Data brief: gap between filled and empty levels and change in volume per atom of arsenic-doped crystals that contain nitrogen

Calculations with r2SCAN in the unnamed code gave the gap between filled and empty levels and change in volume per atom of 14 arsenic-doped crystals that contain nitrogen, which are listed in the table.

```
crystal     crystal structure                      defect  gap between filled and empty levels (eV)  change in volume (%)
MgCN2                    R-3m  As-doped, cell of 64 atoms                                     3.438                   3.6
ZnCN2                   I-42d  As-doped, cell of 32 atoms                                     3.047                   5.3
CuBC4N4                 P-43m  As-doped, cell of 40 atoms                                     2.750                   3.6
MgGeN2                 Pna2_1  As-doped, cell of 32 atoms                                     2.437                   5.1
Hf3N4                   I-43d  As-doped, cell of 28 atoms                                     1.432                  11.6
ScGa2N3                P6_3mc  As-doped, cell of 48 atoms                                     1.305                   2.8
Ga5InN6                  P3m1  As-doped, cell of 36 atoms                                     1.103                   4.3
GaN               zinc blende  As-doped, cell of 32 atoms                                     1.016                   2.2
NiCN2                    Cmcm  As-doped, cell of 32 atoms                                     0.834                   5.9
Mg3BN3               P6_3/mmc  As-doped, cell of 56 atoms                                     0.661                   4.0
Ca2NiN2                I4/mmm  As-doped, cell of 30 atoms                                     0.534                   5.4
YN                  rock salt  As-doped, cell of 54 atoms                                     0.389                   2.4
Al3Ga2InN6                 Pm  As-doped, cell of 24 atoms                                     0.329                   6.6
InN                  wurtzite  As-doped, cell of 48 atoms                                     0.000                  -0.5
```

No clear relation between the change in volume per atom and the gap between filled and empty levels appeared in this table. The 4 crystals that contain carbon had a mean gap between filled and empty levels of 2.517 eV. The others had a mean of 0.921 eV. Of all entries, As-doped MgCN2 gave the largest gap between filled and empty levels (3.438 eV) and As-doped InN the smallest (0.000 eV).